**Work function, density of states near the Fermi level and net spin moment per atom of films with (110) faces that contain cobalt**

Values of work function, density of states near the Fermi level and net spin moment per atom for 11 films with (110) faces that contain cobalt follow. They were calculated with PBE in VASP. Structures were relaxed beforehand with PBEsol.

| crystal | crystal structure | film | work function (eV) | DOS within 0.2 eV of the Fermi level (states/eV per atom) | net moment per atom (μB) |
|---|---|---|---|---|---|
| MnCo2Ni2Pt2W(110) | – | 8 Å, W at the surface | 5.133 | 1.1 | 0.789 |
| CoPt(110) | P4/mmm | 9.4 Å | 5.080 | 1.4 | 1.149 |
| AlFeCoNi(110) | P4mm | 8.1 Å | 4.674 | 0.6 | 1.075 |
| Al2Fe3Co5(110) | – | 10 Å, Al at the surface | 4.673 | 0.6 | 1.434 |
| Al2CoAg(110) | P4mm | 9.0 Å | 4.475 | 0.6 | 0.108 |
| FeCo2Si(110) | Heusler | 5.9 Å | 4.812 | 0.8 | 1.193 |
| BeCoNiGe(110) | F-43m | 5.8 Å | 4.923 | 0.5 | 0.000 |
| FeCo(110) | CsCl type | 11.9 Å | 4.850 | 0.7 | 2.220 |
| CoNiPt2(110) | Pmmm | 8.6 Å | 5.266 | 1.2 | 0.839 |
| Fe3Co5Ag2(110) | – | 10 Å, Ag at the surface | 4.723 | 0.8 | 1.618 |
| Fe2CoMo(110) | – | 8 Å, Mo at the surface | 4.743 | 1.2 | 1.332 |

Of all entries, FeCo(110) has the largest net spin moment per atom and BeCoNiGe(110) the smallest net spin moment per atom, at 2.220 μB and 0.000 μB. These entries show no clear dependence of the net spin moment per atom on the work function.